Listed below are 16 iodine-doped crystals that contain sulfur with their change in volume per atom, substitution energy, maximum gap near the Fermi level and distance to the site's neighbours, calculated in VASP 6.6.1 at the PBE+D3(BJ) level.

```
crystal     crystal structure                                                               defect  change in volume (%)  substitution energy (eV)  max. gap near the Fermi level (eV)  mean distance to neighbours (Å)
Sb2S3                    R-3m                                            I-doped, cell of 35 atoms                 4.303                       0.4                               0.356                            3.137
BiSBr                    Pnma                                            I-doped, cell of 24 atoms                 4.167                       1.0                               1.764                            3.094
Sn3Se4S2                   Cm                                            I-doped, cell of 27 atoms                 4.447                       0.1                               0.592                            3.057
PtSnSe2S2                  Pm                                            I-doped, cell of 24 atoms                 2.857                       0.1                               0.239                            2.986
PtSn3Se2S6                 Cm                                            I-doped, cell of 24 atoms                 3.152                       0.3                               0.902                            2.949
HfS2                CdI2 type  I-doped, +1.6% biaxial strain in the (0001) plane, cell of 27 atoms                 2.950                       0.8                               1.145                            2.941
ZrHf3Se3S5                 Pm                                            I-doped, cell of 24 atoms                 2.971                       0.7                               0.400                            2.930
ZrHf2SeS5                P3m1                                            I-doped, cell of 36 atoms                 0.848                       0.2                               0.553                            2.917
W4SeS7                   P3m1                                            I-doped, cell of 48 atoms                 1.608                       2.4                               0.252                            2.794
WSeS                    P-3m1                                            I-doped, cell of 24 atoms                 1.701                       1.9                               0.339                            2.783
MoS2                 P6_3/mmc    I-doped, +1% biaxial strain in the (0001) plane, cell of 24 atoms                 2.331                       1.9                               0.410                            2.779
WMoSe2S2                 P3m1                                            I-doped, cell of 24 atoms                 1.719                       1.5                               0.364                            2.778
Mo2Se3S                  P3m1                                            I-doped, cell of 36 atoms                 1.811                       1.7                               0.457                            2.775
WMo3Se7S                 P3m1                                            I-doped, cell of 36 atoms                 0.959                       1.3                               0.388                            2.766
MoSeS                      Pm                                            I-doped, cell of 24 atoms                 1.618                       1.3                               0.504                            2.760
WMoTeS3                  P3m1                                            I-doped, cell of 24 atoms                −0.169                       0.8                               0.278                            2.757
```

The change in volume per atom and the distance to the site's neighbours tend to rise together: where the change in volume per atom is larger, the distance to the site's neighbours is mostly larger as well. Compared with I-doped ZrHf2SeS5, I-doped Mo2Se3S has a larger change in volume per atom (1.811 % against 0.848 %) but a distance to the site's neighbours that is smaller (2.775 Å against 2.917 Å). This pair runs against the tendency. In the table, the distance to the site's neighbours of I-doped Sb2S3 (3.137 Å) is the largest, and that of I-doped WMoTeS3 (2.757 Å) the smallest. Splitting the table gives 6 crystals that contain molybdenum, with a mean distance to the site's neighbours of 2.769 Å. The other crystals average 2.959 Å. Only neutral defects are considered. Atoms removed or added are exchanged with the pure elements.